This table gives the density and volume per atom of 7 crystals of space group P3m1 that contain nitrogen, as obtained from MACE-MPA-0 calculations carried out in MACE. The mean atomic mass in the table is not a result of the calculations. It follows directly from the chemical formula.

```
crystal,mean atomic mass (u),density (g/cm³),volume per atom (Å³)
ScAl3N4,23,3.27,11.6
Al6Sb2P3N,43,3.29,21.6
YAl2N3,31,3.90,13.1
Al5InN6,28,4.04,11.4
AlIn2B5N8,26,5.09,8.6
TiNb4VN6,46,7.41,10.4
VWN2,66,10.05,10.9
```

Looking down the table, one sees that the volume per atom mostly runs opposite to the density: crystals with a higher density usually have a smaller volume per atom. The trend does not hold for VWN2 and AlIn2B5N8. Although VWN2 has the higher density of the two (10.05 g/cm³ against 5.09 g/cm³), its volume per atom is larger than that of AlIn2B5N8 (10.9 Å³ against 8.6 Å³). The higher density of VWN2 comes from its heavier atoms: the mean atomic mass is 66 u, while that of AlIn2B5N8 is 26 u. As density is mean atomic mass over volume per atom, this outweighs the larger volume per atom of VWN2. The density hardly distinguishes ScAl3N4 (3.27 g/cm³) from Al6Sb2P3N (3.29 g/cm³), but the volume per atom does: 11.6 Å³ against 21.6 Å³.